## Volume per atom and density of crystals of space group C2

The 13 crystals of space group C2 in the table below were treated with SevenNet-0 in SevenNet, and their calculated volume per atom and density are listed. Unlike the other columns, the mean atomic mass is obtained from the formula rather than from the calculations.

```
crystal        volume per atom (Å³)  mean atomic mass (u)  density (g/cm³)
Zr2HfSi2PbO12                  21.3                 45.35              3.5
AgAu2Pt3                       16.8                181.17             17.9
KCrAs2O7                       18.4                 32.08              2.9
YScAl2N4                       11.2                 30.48              4.5
ZrHf2CN2                       12.2                 81.37             11.1
HfNbN2                         11.4                 74.85             10.9
Zn2Sn2SbAs3                    27.7                 89.34              5.4
Al8CoCu3                       14.6                 38.79              4.4
Si6GeSnO16                     16.0                 25.66              2.7
ZrSnO4                         26.6                 45.66              2.9
HfSi3Ge2N8                     11.2                 37.15              5.5
Nb4AsP3                        16.7                 67.43              6.7
CoCu                           11.4                 61.24              8.9
```

The mean atomic mass and the density broadly increase together across the table. This tendency is not without exceptions. ZrSnO4 has a higher mean atomic mass than YScAl2N4 (45.66 u against 30.48 u), yet its density is lower (2.9 g/cm³ against 4.5 g/cm³). Of ZrSnO4 and YScAl2N4, the former has the heavier atoms yet is less dense. The difference lies in the volume per atom, which is 26.6 Å³ for ZrSnO4 and 11.2 Å³ for YScAl2N4. Zn2Sn2SbAs3 also departs from the trend when compared with CoCu, as it combines a higher mean atomic mass (89.34 u versus 61.24 u) with a lower density (5.4 g/cm³ versus 8.9 g/cm³). The lower density of Zn2Sn2SbAs3 compared with CoCu, despite its heavier atoms, is explained by its volume per atom: 27.7 Å³ as opposed to 11.4 Å³. Crystals that contain oxygen, of which there are 4, show a mean density of 3.0 g/cm³, against 8.4 g/cm³ for the rest of the table. Of the crystals considered, AgAu2Pt3 has the highest density, at 17.9 g/cm³, whereas Si6GeSnO16, at 2.7 g/cm³, has the lowest.